A table of work function and density of states near the Fermi level for films that contain gallium

Using r2SCAN as implemented in VASP 6.6.1, we computed the work function and density of states near the Fermi level of 11 films that contain gallium, and the table shows them side by side. Before these calculations, the crystal structures were relaxed with PBEsol.

| crystal | crystal structure | film | work function (eV) | DOS within 0.2 eV of the Fermi level (states/eV per atom) |
|---|---|---|---|---|
| GaFe3(0001) | P6_3/mmc | 4.1 Å | 4.798 | 0.8 |
| GaCo3(0001) | P6_3/mmc | 4.0 Å | 4.742 | 0.8 |
| Zr3Ga2(100) | P4/mbm | 3.6 Å | 3.869 | 1.4 |
| Zr5Hf3Ga2(11-20) | – | 8 Å, Ga at the surface | 3.548 | 1.2 |
| Y3Ga3Ni2Pt4(10-10) | – | 11 Å, Ni at the surface | 3.366 | 0.5 |
| La3Ga4Hg2(11-20) | – | 8 Å, Ga at the surface | 3.821 | 0.7 |
| LaGaSb2(110) | C222_1 | 12.8 Å | 4.438 | 0.4 |
| GaMoAs(100) | I4mm | 8.2 Å | 4.529 | 0.6 |
| GaSn2Bi3(001) | – | 10 Å, Ga at the surface | 4.244 | 0.4 |
| La5Al3Ga2Ge5(110) | – | 8 Å, Ga at the surface | 3.550 | 0.4 |
| ZnGaNi2(110) | P4/mmm | 8.1 Å | 4.810 | 0.5 |

Set against each other, the densities of states near the Fermi level and work functions of these crystals scatter without a clear pattern.